## Change in volume per atom and distance to the site's neighbours in point defects in crystals that contain boron

Calculations with PET-OMat-S in UPET 0.3.1 give the change in volume per atom and distance to the site's neighbours shown here. The set holds 14 point defects in crystals that contain boron.

| crystal | crystal structure | defect | change in volume (%) | mean distance to neighbours (Å) |
|---|---|---|---|---|
| YB2C2 | P4/mbm | S-doped, cell of 40 atoms | 2.736 | 1.79 |
| CrBO3 | R-3c | P-doped, cell of 40 atoms | 3.711 | 1.83 |
| BN | wurtzite | 6.25% Cl | 3.775 | 1.87 |
| NbB2 | P6/mmm | 2.78% Al | 2.277 | 2.01 |
| B3As2P | Imm2 | Ge-doped, cell of 30 atoms | 0.140 | 2.08 |
| WB | I4_1/amd | 12.5% P | 4.141 | 2.10 |
| B7P2N5 | R3m | 16.7% Te | 3.043 | 2.13 |
| FeCoB2 | Pmn2_1 | 25% Al | 1.971 | 2.23 |
| BAs | zinc blende | In-doped, cell of 54 atoms | 3.459 | 2.42 |
| Fe2B | I4/mcm | 6.25% Mn | 0.183 | 2.49 |
| HfB2 | P6/mmm | 12.5% Pb | 3.912 | 2.65 |
| B5As2N3 | R3m | 25% Sn | 4.223 | 2.72 |
| UReB4 | Cmmm | Hf-doped, cell of 24 atoms | −1.345 | 2.78 |
| GaBAs2 | P-4m2 | Te-doped, cell of 32 atoms | 5.770 | 2.79 |

Knowing the distance to the site's neighbours of a crystal here does not help predict its change in volume per atom. Compare Hf-doped UReB4 with Te-doped GaBAs2. Their distance to the site's neighbours values, 2.78 Å and 2.79 Å, nearly match. Their change in volume per atom values, −1.345 % and 5.770 %, clearly do not.